# Effective hole mass and volume per atom of crystals that contain hafnium

This table gathers calculated effective hole mass and volume per atom for 9 crystals that contain hafnium. The calculations were done in GPAW with PBE.

| crystal | structure | hole mass (mₑ) | volume per atom (Å³) |
|---|---|---|---|
| HfSn3C4 | P-43m | 0.758 | 16.392 |
| HfSnTe4 | I-4 | 0.497 | 40.914 |
| HfSi2C3 | P6_3mc | 0.520 | 12.356 |
| HfSi2Ge2Sn3O16 | Pmm2 | 1.502 | 10.725 |
| HfTiSi2O8 | I-4m2 | 2.230 | 10.618 |
| ZrHfSnO6 | P3m1 | 0.986 | 11.130 |
| Ba2HfTiO6 | P4/mmm | 1.251 | 14.012 |
| HfSn3O8 | C2/m | 1.618 | 12.608 |
| HfTiC2 | P6_3mc | 0.737 | 14.158 |

Crystals with a larger effective hole mass mostly have a smaller volume per atom. Not every pair fits. HfSn3C4 has an effective hole mass of 0.758 mₑ and HfSi2C3 one of 0.520 mₑ, so the effective hole mass of HfSn3C4 is larger, but the volume per atom of HfSn3C4 is larger: 16.392 Å³, compared with 12.356 Å³ for HfSi2C3. We find a further case in HfSn3O8 and ZrHfSnO6. With 1.618 mₑ, the effective hole mass of HfSn3O8 is larger than the 0.986 mₑ of ZrHfSnO6, yet the volume per atom of HfSn3O8, 12.608 Å³, is larger than that of ZrHfSnO6, 11.130 Å³.